Young's modulus and formation energy of crystals of two elements

Listed: Young's modulus and formation energy of 9 crystals of two elements, computed with r2SCAN in VASP 6.6.1.

| crystal | structure | Young's modulus (GPa) | formation energy (eV/atom) |
|---|---|---|---|
| TaSi2 | P6_422 | 370.1 | -0.4479 |
| Al2Ru | I4/mmm | 329.4 | -0.7563 |
| Cu3Ag | Cu3Au type | 134.2 | 0.0924 |
| PaN | wurtzite | 114.2 | -1.3263 |
| Si5Sn3 | Amm2 | 107.2 | 0.1645 |
| HfSe2 | Pca2_1 | 106.6 | -1.3588 |
| GaP | rock salt | 103.2 | -0.0176 |
| WSe3 | ReO3 type | 88.1 | 0.2196 |
| RbCl | rock salt | 21.6 | -2.2148 |

No clear relation between the Young's modulus and the formation energy is seen in this table. The Young's modulus ranges from 21.6 GPa for RbCl to 370.1 GPa for TaSi2.